A table of mean nearest-neighbour distance, lattice parameter c and lattice parameter b for crystals of space group Cmmm

Using BLYP in VASP 6.6.1, we calculated the mean nearest-neighbour distance, lattice parameter c and lattice parameter b of 12 crystals of space group Cmmm, and the results are listed below. Mean atomic mass needs no calculation of the crystal. It is fixed by the formula.

| crystal | mean nearest-neighbour distance (Å) | mean atomic mass (u) | c (Å) | b (Å) |
|---|---|---|---|---|
| HfW2N | 2.189 | 140 | 3.163 | 8.339 |
| HfMo2N | 2.179 | 96 | 3.186 | 8.410 |
| ZrTa3C4 | 2.273 | 85 | 3.239 | 9.171 |
| ZrHf3C4 | 2.352 | 84 | 3.335 | 9.431 |
| HfTi2N | 2.140 | 72 | 3.100 | 8.562 |
| HfWO4 | 2.064 | 71 | 3.116 | 7.022 |
| Zr3TaC4 | 2.325 | 63 | 3.321 | 9.394 |
| HfGeO4 | 1.984 | 53 | 3.107 | 6.771 |
| ZrNb3C4 | 2.279 | 52 | 3.244 | 9.181 |
| Zr3NbC4 | 2.331 | 52 | 3.325 | 9.399 |
| Zr3VC4 | 2.281 | 47 | 3.289 | 9.250 |
| ZrTi3C4 | 2.220 | 35 | 3.180 | 8.973 |

Of all entries, ZrHf3C4 has the largest mean nearest-neighbour distance at 2.352 Å, and HfGeO4 has the smallest mean nearest-neighbour distance at 1.984 Å. There is a general tendency for the mean nearest-neighbour distance to be larger in crystals whose lattice parameter b is larger. Exceptions exist. For HfTi2N, the lattice parameter b is 8.562 Å and the mean nearest-neighbour distance 2.140 Å, for HfW2N they are 8.339 Å and 2.189 Å, so the lattice parameter b of HfTi2N is larger while its mean nearest-neighbour distance is smaller. Moving one element down its group gives the series Zr3VC4 2.281 Å, Zr3NbC4 2.331 Å, Zr3TaC4 2.325 Å. Here the mean nearest-neighbour distance neither rises nor falls steadily.